Crystals of space group Immm: band gap and Debye temperature

We start with a table of 7 crystals of space group Immm. Its columns show the band gap and Debye temperature, each calculated with VASP 6.6.1 at the PBEsol level. It is worth knowing that PBEsol usually underestimates band gaps compared with measurements.

| crystal | band gap (eV) | elastic Debye temperature (K) |
|---|---|---|
| Ca2CuO3 | 0.00 | 571.1 |
| CaMg3H8 | 2.49 | 555.3 |
| Sr2CuO3 | 0.00 | 448.6 |
| Ba2CuO3 | 0.00 | 330.5 |
| Al2Cd | 0.00 | 222.7 |
| RbO | 1.82 | 202.1 |
| Ag5I2Cl3 | 0.61 | 146.6 |

The highest Debye temperature in this table is that of Ca2CuO3, 571.1 K, while the lowest is that of Ag5I2Cl3, 146.6 K. In this table, the band gap and the Debye temperature show no clear relation to each other. If we pick out the 3 crystals that contain copper, their average Debye temperature is 450.1 K. For the others, it is 281.7 K.